In the unnamed code, we ran HSE06 calculations on 6 crystals that contain rubidium. The table holds the resulting volume per atom and effective electron mass. The mean atomic mass follows from the formula of each crystal, so it is not a calculated result.

| crystal | structure | mean atomic mass (u) | volume per atom (Å³) | electron mass (mₑ) |
|---|---|---|---|---|
| RbNbO3 | R3m | 45.3 | 13.70 | 1.26 |
| Rb2KTa3O9 | P3m1 | 59.8 | 13.04 | 0.52 |
| Rb2KNb3O9 | P3m1 | 42.2 | 13.44 | 1.11 |
| RbK2Nb3O9 | P3m1 | 39.1 | 13.20 | 0.92 |
| Rb2KTa2NbO9 | P3m1 | 53.9 | 13.17 | 0.68 |
| Rb2KTaNb2O9 | P3m1 | 48.1 | 13.30 | 0.85 |

Of all crystals in the table, RbNbO3 has the largest volume per atom (13.70 Å³), and Rb2KTa3O9 has the smallest volume per atom (13.04 Å³). In most cases, the crystals whose volume per atom is larger are also those whose effective electron mass is larger. Rb2KTaNb2O9 and RbK2Nb3O9 go against this tendency. The volume per atom is 13.30 Å³ for Rb2KTaNb2O9 and 13.20 Å³ for RbK2Nb3O9, so it is larger for Rb2KTaNb2O9, but the effective electron mass of Rb2KTaNb2O9 is smaller: 0.85 mₑ compared with 0.92 mₑ.